Below are 11 point defects in crystals that contain hafnium with their defect formation energy and maximum shift of a host atom. Each value was computed in the unnamed plane-wave code at the PBEsol level.

| crystal | crystal structure | defect | defect formation energy (eV) | max. shift of a host atom (Å) |
|---|---|---|---|---|
| HfTi4N5 | R-3m | Ti-on-Hf antisite, cell of 40 atoms | -0.276 | 0.044 |
| Hf3N2 | R-3m | N vacancy, cell of 34 atoms | 3.814 | 0.049 |
| HfTi2NbN4 | C2/m | Ti-on-Nb antisite, cell of 32 atoms | -1.325 | 0.058 |
| Hf2Ti2NbN5 | R3m | Hf-on-Nb antisite, cell of 40 atoms | -1.406 | 0.086 |
| Hf2CN | P-3m1 | N vacancy, cell of 35 atoms | 2.556 | 0.107 |
| MgHfFe2Re2 | Pm | Re vacancy (site 3 of 4), cell of 35 atoms | 1.840 | 0.114 |
| Hf3GaC | Cmcm | Hf-on-Ga antisite, cell of 30 atoms | 2.554 | 0.121 |
| Ba2HfTiO6 | Pmm2 | O vacancy (site 2 of 5), cell of 39 atoms | 5.964 | 0.144 |
| Zr2HfTi3N6 | Cm | N vacancy (next to 1 Hf, 3 Ti and 2 Zr), cell of 35 atoms | 3.043 | 0.161 |
| Zr2HfTaS8 | – | Zr vacancy (site 1 of 2), sheet, cell of 23 atoms | 6.959 | 0.179 |
| HfCdO3 | R3c | O vacancy, cell of 69 atoms | 4.607 | 0.622 |

The maximum shift of a host atom is largest for the O vacancy in HfCdO3 and smallest for the Ti-on-Hf antisite in HfTi4N5. The two values are 0.622 Å and 0.044 Å. In most cases, where the maximum shift of a host atom is larger, the defect formation energy is higher. The trend fails for the Re vacancy in MgHfFe2Re2 against the N vacancy in Hf3N2. Maximum shift of a host atom: 0.114 Å and 0.049 Å. Defect formation energy: 1.840 eV and 3.814 eV. The defect formation energy of the Re vacancy in MgHfFe2Re2 is lower despite the larger maximum shift of a host atom. Mean maximum shift of a host atom: 0.084 Å for the 6 crystals that contain nitrogen, 0.236 Å for the others. Each defect is neutral. Its energy counts atoms as exchanged with the pure elements.